# Films that contain indium and their mean nearest-neighbour distance, electron affinity, surface energy and band gap

This table covers 13 films that contain indium. Their mean nearest-neighbour distance, electron affinity, surface energy and band gap were calculated with LDA using Quantum ESPRESSO.

```
crystal             crystal structure    film  mean nearest-neighbour distance (Å)  electron affinity (eV)  surface energy (J/m²)  band gap (eV)
InBP2(11-20)                      R3m   5.4 Å                                2.058                    4.32                   0.31            0.2
InN(11-20)                   wurtzite   5.2 Å                                2.066                    5.14                   1.68            0.3
Al3In2As3P2(11-20)                R3m   6.1 Å                                2.424                    5.12                   0.85            0.3
Sc2AlIn3N6(010)                  C2/m   9.5 Å                                2.090                    3.67                   2.09            0.7
GaInN2(11-20)                    P3m1  10.0 Å                                1.941                    4.88                   1.55            0.8
InP(110)                  zinc blende   8.2 Å                                2.500                    4.19                   0.78            1.2
AlGaInN3(001)                    P2_1   4.9 Å                                1.854                    4.78                   2.27            1.3
ScInN2(010)                      Pmmn   4.5 Å                                2.182                    2.99                   1.15            1.4
Sc2InN3(11-20)                   P3m1   3.4 Å                                1.981                    2.91                   1.63            1.4
AlInSbAs(11-20)                  P3m1   4.3 Å                                2.495                    3.98                   0.47            1.5
In2O3(0001)                      R-3c   7.2 Å                                2.041                    5.25                   1.34            1.6
GaInAsN(11-20)                    R3m   3.7 Å                                2.023                    3.89                   0.66            1.7
MgGaInO4(11-20)                   R3m   8.3 Å                                1.937                    4.38                   1.42            1.9
```

In this set, the band gap does not follow the electron affinity in any recognizable way. Similar electron affinity does not imply similar band gap: InBP2(11-20) (4.32 eV, 0.2 eV) and MgGaInO4(11-20) (4.38 eV, 1.9 eV) show this.